The table below lists the electron affinity and minimum direct gap of 15 films that contain barium, as calculated with PBEsol in VASP 6.6.1.

| crystal | crystal structure | film | electron affinity (eV) | minimum direct gap (eV) |
|---|---|---|---|---|
| Ba2ZrO4(001) | I4/mmm | 13.4 Å | 0.9 | 3.13 |
| Ba3Lu2O6(101) | I4/mmm | 8.4 Å | 1.4 | 2.72 |
| Ba2LaNbO6(010) | C2/m | 9.1 Å | 2.9 | 2.12 |
| BaZnF4(110) | Cmc2_1 | 8.0 Å | 1.6 | 4.48 |
| BaZn2P2(101) | I4/mmm | 3.8 Å | 3.4 | 0.66 |
| K5Ba2Sb3(100) | I4/mmm | 11.6 Å | 2.2 | 0.42 |
| Ba2LaTaO6(010) | C2/m | 9.1 Å | 2.9 | 2.12 |
| Ra4Ba6Sr5S15(100) | – | 11 Å, Ra at the surface | 1.9 | 1.72 |
| BaCdTe2(110) | – | 10 Å, Cd at the surface | 5.3 | 0.39 |
| Ba3ICl5(10-10) | – | 14 Å, I at the surface | 2.9 | 3.54 |
| BaSrHfTiO6(100) | I-4 | 11.4 Å | 3.3 | 2.89 |
| BaHfS3(11-20) | P3m1 | 4.4 Å | 2.6 | 2.84 |
| Ba2YTaO6(110) | Fm-3m | 8.9 Å | 3.0 | 2.27 |
| BaNaBi(10-10) | P-62m | 22.3 Å | 2.4 | 0.30 |
| BaLa2Cl8(100) | C2/m | 4.2 Å | 3.4 | 3.87 |

No consistent connection between the electron affinity and the minimum direct gap can be discerned in these data. Of the crystals in the table, BaCdTe2(110) has the largest electron affinity, at 5.3 eV, and Ba2ZrO4(001) the smallest, at 0.9 eV.